Exercise: band gap, ionisation energy and electron affinity for a set of sheets that contain sulfur

For this exercise we take 6 sheets that contain sulfur and tabulate their band gap, ionisation energy and electron affinity. Every value was calculated with MS2, using VASP 6.6.1. Before these calculations were made, each structure was relaxed using PBE+D3(BJ).

```
crystal,form,band gap (eV),ionisation energy (eV),electron affinity (eV)
MoSeS,2 layers,1.034,4.8,3.746
WS2,2 layers,1.486,5.4,3.934
WMoSe2S2,single layer,1.606,5.6,3.968
MoS2,"turned 180°, S over a hollow",1.328,5.6,4.283
PtSnS4,single layer,1.584,6.3,4.763
ZrS2,5 layers,1.058,6.5,5.417
```

The largest band gap in the table belongs to WMoSe2S2, at 1.606 eV, and the smallest to MoSeS, at 1.034 eV. No clear tendency links the band gaps to the ionisation energies of these crystals.